# Crystals of the CsCl type compared by density and lattice parameter a

Below are density and lattice parameter a of 12 crystals of the CsCl type, calculated with PBEsol+D3(BJ) using VASP 6.6.1. Only the mean atomic mass is not a calculated value. It follows from the formula.

```
crystal  density (g/cm³)  mean atomic mass (u)  a (Å)
SnTe                 7.9                 123.2  3.726
PbTe                 9.8                 167.4  3.839
YTl                  9.8                 146.6  3.678
TaN                 16.4                  97.5  2.702
LaHg                10.5                 169.8  3.768
PbS                  9.1                 119.6  3.524
SiF                  3.0                  23.5  2.977
AlRu                 8.3                  64.0  2.949
ClO                  3.7                  25.7  2.844
TaTe                13.8                 154.3  3.337
TiNi                 7.0                  53.3  2.934
ScCd                 6.4                  78.7  3.435
```

The lattice parameter a and the mean atomic mass tend to move together: larger lattice parameter a, higher mean atomic mass. Compare SiF and TaN: the lattice parameter a of SiF is larger (2.977 Å against 2.702 Å), while its mean atomic mass is lower (23.5 u against 97.5 u). PbTe tops the table in lattice parameter a with 3.839 Å, while TaN sits at the bottom with 2.702 Å. The lattice parameter a averages 3.634 Å over the 3 crystals that contain tellurium and 3.201 Å over the rest.